Properties of crystals of space group P4/mmm: density and volume per atom

This table gives calculated density and volume per atom for 7 crystals of space group P4/mmm. The calculations used LDA and were run in VASP. The mean atomic mass is not a calculated result but follows directly from the chemical formula. In most cases, LDA slightly underestimates volumes and therefore slightly overestimates densities.

\begin{tabular}{lrrr}
\hline
crystal & mean atomic mass (u) & density (g/cm³) & volume per atom (Å³) \\
\hline
LuSc & 110 & 7.61 & 23.99 \\
LiSc & 26 & 2.14 & 20.15 \\
NbRh & 98 & 10.80 & 15.05 \\
NaScSe2 & 56 & 4.59 & 20.42 \\
PtTc & 146 & 17.11 & 14.17 \\
Ba2YCu3O6 & 54 & 6.43 & 13.99 \\
Be & 9 & 1.44 & 10.41 \\
\hline
\end{tabular}

At 17.11 g/cm³, PtTc has the highest density in the table, and Be, at 1.44 g/cm³, has the lowest. Crystals with a higher density generally have a higher mean atomic mass as well. Compared with LuSc, NbRh has a higher density (10.80 g/cm³ versus 7.61 g/cm³) but a lower mean atomic mass (98 u versus 110 u), contrary to the general pattern. Volume per atom explains why LuSc is less dense than NbRh even with heavier atoms. The values are 23.99 Å³ for LuSc and 15.05 Å³ for NbRh.